For 17 crystals of space group R3, the following table gives the mean nearest-neighbour distance, band gap and density as calculated with PBEsol in VASP. Unlike the other columns, the mean atomic mass needs no calculation: it comes straight from the formula.

\begin{tabular}{lrrrr}
\hline
crystal & mean nearest-neighbour distance (Å) & band gap (eV) & density (g/cm³) & mean atomic mass (u) \\
\hline
La2ScBiO6 & 2.20 & 3.09 & 6.92 & 62.77 \\
Ti2ZnCdO6 & 1.93 & 3.07 & 5.59 & 36.95 \\
GdGa3O6 & 1.97 & 2.65 & 7.14 & 46.24 \\
MgZn5S6 & 2.33 & 2.28 & 3.80 & 45.30 \\
LiV2HO6 & 1.66 & 2.20 & 3.66 & 20.58 \\
TiMnNi2O6 & 1.89 & 0.75 & 5.59 & 31.62 \\
ZnCdSi2Se6 & 2.42 & 0.44 & 5.43 & 70.78 \\
FeCoBi2O6 & 2.01 & 0.22 & 9.16 & 62.87 \\
IrRu3Ge4 & 2.45 & 0.00 & 11.42 & 98.24 \\
AlGa7As6P2 & 2.39 & 0.00 & 5.28 & 64.16 \\
Fe3MoGe4 & 2.38 & 0.00 & 8.75 & 69.25 \\
Co4Se7S & 2.33 & 0.00 & 7.40 & 68.38 \\
Al9CoNi5 & 2.41 & 0.00 & 4.89 & 39.68 \\
Ta3MoO6 & 2.09 & 0.00 & 10.95 & 73.48 \\
Ti2MnFeO6 & 1.93 & 0.00 & 4.87 & 30.25 \\
LiMnBe3Au3 & 2.43 & 0.00 & 10.98 & 84.98 \\
Ag2WGeSe6 & 2.48 & 0.00 & 7.10 & 94.60 \\
\hline
\end{tabular}

The mean nearest-neighbour distance ranges from 1.66 Å for LiV2HO6 up to 2.48 Å for Ag2WGeSe6. As a rule of thumb, the mean nearest-neighbour distance tends to be larger where the mean atomic mass is higher. There are exceptions. Not all crystals follow this pattern. The mean atomic mass is higher for Ta3MoO6 (73.48 u) than for Al9CoNi5 (39.68 u), whereas the mean nearest-neighbour distance of Ta3MoO6 (2.09 Å) is smaller than that of Al9CoNi5 (2.41 Å). Not all of these crystals are known to be makeable. Calculations like these cannot show that, and some of the crystals exist only on paper.